### Table of band gap, mean nearest-neighbour distance and maximum zone-centre phonon frequency without LO shift: crystals that contain phosphorus

Here you will find 10 crystals that contain phosphorus together with their band gap, mean nearest-neighbour distance and maximum zone-centre phonon frequency without LO shift. Every value comes from a PBE calculation run in VASP 6.6.1.

\begin{tabular}{lrrr}
\hline
crystal & band gap (eV) & mean nearest-neighbour distance (Å) & max. phonon at Γ, no LO shift (cm⁻¹) \\
\hline
In3SbP2 (P3m1) & 0.00 & 2.624 & 294.4 \\
In2AsP (P-4m2) & 0.00 & 2.616 & 278.5 \\
Al3Sb2P (I-4m2) & 0.82 & 2.564 & 373.6 \\
Lu2BeP2S (P-6m2) & 0.91 & 2.368 & 914.5 \\
Ga5AsP4 (R3m) & 1.10 & 2.391 & 368.0 \\
Ga4InP5 (Imm2) & 1.19 & 2.399 & 364.3 \\
NaSrP (P-62m) & 1.23 & 3.024 & 236.1 \\
Al2Ga2AsP3 (Amm2) & 1.40 & 2.394 & 422.5 \\
Al2Ga3P5 (I-4m2) & 1.57 & 2.382 & 447.9 \\
ScP (zinc blende) & 1.62 & 2.569 & 312.3 \\
\hline
\end{tabular}

Among the crystals in the table, Lu2BeP2S has the highest maximum zone-centre phonon frequency without LO shift at 914.5 cm⁻¹, and NaSrP has the lowest at 236.1 cm⁻¹. The maximum zone-centre phonon frequency without LO shift mostly runs against the mean nearest-neighbour distance: when the mean nearest-neighbour distance is larger, the maximum zone-centre phonon frequency without LO shift is usually lower. An example that goes the other way: the mean nearest-neighbour distance of In3SbP2 (2.624 Å) is larger than that of In2AsP (2.616 Å), and still In3SbP2 has a higher maximum zone-centre phonon frequency without LO shift, 294.4 cm⁻¹ compared with 278.5 cm⁻¹. Similar mean nearest-neighbour distance does not guarantee similar maximum zone-centre phonon frequency without LO shift: Lu2BeP2S has 2.368 Å and 914.5 cm⁻¹, while Al2Ga3P5 has 2.382 Å and 447.9 cm⁻¹. As is usual for PBE, the calculated band gaps are likely somewhat smaller than measured ones.